Volume per atom, width of the top valence band and band gap of crystals that contain zinc

The table below lists the volume per atom, width of the top valence band and band gap of 6 crystals that contain zinc, all calculated with LDA in the unnamed plane-wave code.

| crystal | structure | volume per atom (Å³) | top valence band width (eV) | band gap (eV) |
|---|---|---|---|---|
| ZnGeP2 | chalcopyrite | 19.18 | 1.56 | 1.00 |
| ZnS | wurtzite | 18.59 | 2.37 | 2.19 |
| ZnSiP2 | chalcopyrite | 18.27 | 1.35 | 1.11 |
| ZnSe | zinc blende | 21.57 | 2.96 | 1.25 |
| Cu2ZnSnS4 | I-4 | 18.81 | 1.07 | 0.14 |
| ZnS | zinc blende | 18.58 | 3.01 | 2.13 |

There is a general tendency for the band gap to be larger where the width of the top valence band is larger. ZnGeP2 and ZnSiP2 run against this tendency. Although the width of the top valence band of ZnGeP2 is larger, 1.56 eV as against 1.35 eV, its band gap (1.00 eV) is smaller than that of ZnSiP2 (1.11 eV). ZnSe and ZnS (zinc blende) differ little in width of the top valence band, at 2.96 eV and 3.01 eV, but clearly in band gap, at 1.25 eV and 2.13 eV.